The maximum gap near the Fermi level, change in volume per atom and maximum atomic spin moment of 7 titanium-doped crystals were computed in the unnamed plane-wave code at the r2SCAN level and are listed here.

```json
[
  {"crystal": "ScIn3S6", "crystal structure": "R3", "defect": "Ti-doped, cell of 40 atoms", "max. gap near the Fermi level (eV)": 1.5, "change in volume (%)": -0.93, "max. spin moment of an atom (μB)": 0.708},
  {"crystal": "AlGa2N3", "crystal structure": "P3m1", "defect": "Ti-doped, cell of 48 atoms", "max. gap near the Fermi level (eV)": 3.0, "change in volume (%)": 0.65, "max. spin moment of an atom (μB)": 0.582},
  {"crystal": "TaNbO5", "crystal structure": "P1", "defect": "Ti-doped, cell of 42 atoms", "max. gap near the Fermi level (eV)": 3.1, "change in volume (%)": -0.51, "max. spin moment of an atom (μB)": 0.099},
  {"crystal": "ZnS", "crystal structure": "P6_3mc", "defect": "Ti-doped, cell of 32 atoms", "max. gap near the Fermi level (eV)": 2.0, "change in volume (%)": 1.26, "max. spin moment of an atom (μB)": 1.479},
  {"crystal": "ZnTe", "crystal structure": "zinc blende", "defect": "Ti-doped, cell of 32 atoms", "max. gap near the Fermi level (eV)": 1.0, "change in volume (%)": 1.18, "max. spin moment of an atom (μB)": 1.631},
  {"crystal": "CdSiP2", "crystal structure": "I-42d", "defect": "Ti-doped, cell of 40 atoms", "max. gap near the Fermi level (eV)": 0.6, "change in volume (%)": -0.31, "max. spin moment of an atom (μB)": 1.334},
  {"crystal": "CdGeP2", "crystal structure": "I-42d", "defect": "Ti-doped, cell of 32 atoms", "max. gap near the Fermi level (eV)": 0.7, "change in volume (%)": -0.46, "max. spin moment of an atom (μB)": 1.257}
]
```

At 1.26 %, the change in volume per atom of Ti-doped ZnS is the largest in the set, and at -0.93 %, that of Ti-doped ScIn3S6 is the smallest. In most pairs, the crystal with the larger maximum atomic spin moment also has the larger change in volume per atom. The tendency fails for Ti-doped CdGeP2 and Ti-doped AlGa2N3. Although Ti-doped CdGeP2 has the larger maximum atomic spin moment, 1.257 μB against 0.582 μB, its change in volume per atom of -0.46 % is smaller than the 0.65 % of Ti-doped AlGa2N3.